# Distance to the site's neighbours and maximum gap near the Fermi level across a set of niobium-doped crystals

For 13 niobium-doped crystals, the distance to the site's neighbours and maximum gap near the Fermi level were calculated with r2SCAN using the unnamed plane-wave code, and the results are collected in the following table.

| crystal | crystal structure | defect | mean distance to neighbours (Å) | max. gap near the Fermi level (eV) |
|---|---|---|---|---|
| ScVO4 | I4_1/amd | Nb-doped, cell of 36 atoms | 1.83 | 3.1 |
| GeO2 | P4_12_12 | Nb-doped, cell of 24 atoms | 1.87 | 4.3 |
| SiO2 | P3_221 | Nb-doped, cell of 27 atoms | 1.91 | 3.6 |
| WMoO6 | P4/mmm | Nb-doped, cell of 32 atoms | 1.96 | 0.5 |
| Si3N4 | P6_3/m | Nb-doped, cell of 42 atoms | 1.97 | 2.1 |
| ZrO2 | P4_2/nmc | Nb-doped, cell of 24 atoms | 2.00 | 3.3 |
| PbTiO3 | P4mm | Nb-doped, +2% biaxial strain in the (001) plane, cell of 40 atoms | 2.02 | 2.2 |
| SiC | zinc blende | Nb-doped, cell of 54 atoms | 2.03 | 1.7 |
| SiGeSn2O8 | Cmm2 | Nb-doped, cell of 48 atoms | 2.04 | 1.9 |
| Ag2WSe4 | – | Nb-doped, sheet, cell of 28 atoms | 2.44 | 1.2 |
| ZnS | P6_3mc | Nb-doped, cell of 32 atoms | 2.45 | 1.5 |
| InP | wurtzite | Nb-doped, cell of 36 atoms | 2.48 | 0.5 |
| WMoTe4 | – | Nb-doped, sheet, cell of 36 atoms | 2.78 | 1.1 |

Of the crystals listed, Nb-doped WMoTe4 has the largest distance to the site's neighbours (2.78 Å), while the smallest distance to the site's neighbours belongs to Nb-doped ScVO4 (1.83 Å). In these crystals, a larger distance to the site's neighbours generally goes along with a smaller maximum gap near the Fermi level. A counterexample is provided by Nb-doped SiGeSn2O8, whose distance to the site's neighbours of 2.04 Å is larger than the 1.96 Å of Nb-doped WMoO6, while its maximum gap near the Fermi level of 1.9 eV is larger than that of Nb-doped WMoO6, which is 0.5 eV. Although the distance to the site's neighbours of Nb-doped WMoO6 (1.96 Å) is close to that of Nb-doped Si3N4 (1.97 Å), the maximum gap near the Fermi level is 0.5 eV for the one and 2.1 eV for the other.